## Volume per atom, Poisson's ratio, transverse speed of sound and bulk modulus of crystals that contain titanium

Below are LDA values of volume per atom, Poisson's ratio, transverse speed of sound and bulk modulus for 15 crystals that contain titanium, obtained with CP2K.

| crystal | volume per atom (Å³) | Poisson's ratio | transverse speed of sound (km/s) | bulk modulus (GPa) |
|---|---|---|---|---|
| TiSnS4 (Imma) | 20.36 | 0.26 | 2.60 | 48 |
| PbTiO3 (P4mm) | 12.12 | 0.27 | 2.66 | 107 |
| ZrTiAl6 (I4mm) | 15.72 | 0.18 | 4.83 | 114 |
| ZrTiAl6 (P4/nmm) | 15.72 | 0.18 | 4.82 | 114 |
| ZrTiCo2Bi2 (P-4m2) | 18.07 | 0.31 | 2.44 | 144 |
| Ti3CdC (Pm-3m) | 14.36 | 0.23 | 4.24 | 171 |
| TiNiGe (half-Heusler) | 14.08 | 0.27 | 3.70 | 175 |
| ZrTiCo2As2 (P-4m2) | 14.75 | 0.28 | 3.56 | 184 |
| TiCoAs (half-Heusler) | 13.80 | 0.28 | 3.73 | 194 |
| TiSiC2 (P-4m2) | 11.32 | 0.36 | 4.12 | 201 |
| YTiO3 (cubic perovskite) | 11.01 | 0.35 | 3.61 | 226 |
| TiSiO4 (Cmmm) | 8.88 | 0.27 | 5.92 | 275 |
| TiB2 (P6/mmm) | 8.16 | 0.12 | 7.76 | 281 |
| Ti2CN (P4/mmm) | 9.34 | 0.21 | 6.45 | 309 |
| Ti4CN3 (Pm-3m) | 9.20 | 0.21 | 6.48 | 318 |

Where the volume per atom is larger, the bulk modulus is usually lower. Counter to this, the bulk modulus of ZrTiCo2As2 (184 GPa) is higher than that of PbTiO3 (107 GPa), although ZrTiCo2As2 has the larger volume per atom (14.75 Å³ against 12.12 Å³).